## Table of band gap and bulk modulus for crystals that contain oxygen

The following table covers 9 crystals that contain oxygen. Their band gap and bulk modulus are not measured values but results of PBEsol+D3(BJ) calculations that I carried out with the unnamed code. The mean atomic mass follows directly from the formula and does not depend on the calculations.

| crystal | structure | band gap (eV) | mean atomic mass (u) | bulk modulus (GPa) |
|---|---|---|---|---|
| Bi4Ge3O12 | I-43d | 3.6 | 65.57 | 62 |
| TeO2 | P2_12_12_1 | 2.9 | 53.20 | 26 |
| ZrO2 | fluorite | 3.4 | 41.07 | 263 |
| GeNi2O4 | spinel | 0.6 | 36.29 | 219 |
| CdAl2O4 | spinel | 2.8 | 32.91 | 194 |
| ZnAl2O4 | spinel | 4.1 | 26.19 | 209 |
| MgCO3 | R-3c | 5.0 | 16.86 | 111 |
| MgO2H2 | P-3m1 | 4.6 | 11.66 | 63 |
| Li2O | antifluorite | 5.0 | 9.96 | 92 |

The table shows a general trend of lower mean atomic masses in crystals with larger band gaps. Bi4Ge3O12 does not fit this tendency: its band gap is larger than that of GeNi2O4 (3.6 eV against 0.6 eV), yet its mean atomic mass is higher (65.57 u against 36.29 u). ZrO2 and CdAl2O4 form another exception. In my results the band gap of ZrO2 is 3.4 eV and that of CdAl2O4 is 2.8 eV, making it the larger band gap of the two. The mean atomic mass of ZrO2, however, is 41.07 u, which is higher than the 32.91 u found for CdAl2O4.